This table holds calculated values, not measured ones: the Debye temperature and mean nearest-neighbour distance of 10 crystals of four elements, obtained with PET-MAD-S 1.6 in UPET 0.3.1.

\begin{tabular}{lrr}
\hline
crystal & elastic Debye temperature (K) & mean nearest-neighbour distance (Å) \\
\hline
ZrTiSi2Ge2 (C2) & 473.3 & 2.636 \\
CsCdIF2 (Pmmm) & 185.1 & 2.624 \\
CsTiTlCl6 (P3m1) & 139.2 & 2.581 \\
Al4Cd2Se5S3 (Cm) & 311.7 & 2.499 \\
Zr2CdHgS6 (R32) & 300.4 & 2.496 \\
BeCdSn2P4 (I-4) & 340.9 & 2.336 \\
Hf2TaNbN4 (P-6m2) & 555.3 & 2.219 \\
HfTi2CN2 (P3m1) & 677.0 & 2.163 \\
ScAlIn2N4 (I-42m) & 489.6 & 2.001 \\
Si5Ge2SnC4 (Pm) & 543.7 & 1.971 \\
\hline
\end{tabular}

Of all the crystals here, ZrTiSi2Ge2 has the largest mean nearest-neighbour distance (2.636 Å), while Si5Ge2SnC4 has the smallest (1.971 Å). As a tendency, the Debye temperature falls as the mean nearest-neighbour distance rises in this table.

ZrTiSi2Ge2 and Zr2CdHgS6 go against this: with 2.636 Å against 2.496 Å, ZrTiSi2Ge2 has the larger mean nearest-neighbour distance, while its Debye temperature (473.3 K) is higher than that of Zr2CdHgS6 (300.4 K). The same kind of exception occurs with Hf2TaNbN4 and ScAlIn2N4. Although Hf2TaNbN4 has a larger mean nearest-neighbour distance (2.219 Å, versus 2.001 Å for ScAlIn2N4), its Debye temperature is higher, namely 555.3 K versus 489.6 K. A similar mean nearest-neighbour distance does not guarantee a similar Debye temperature. ZrTiSi2Ge2 has 2.636 Å and CsCdIF2 has 2.624 Å, but their Debye temperatures are 473.3 K and 185.1 K.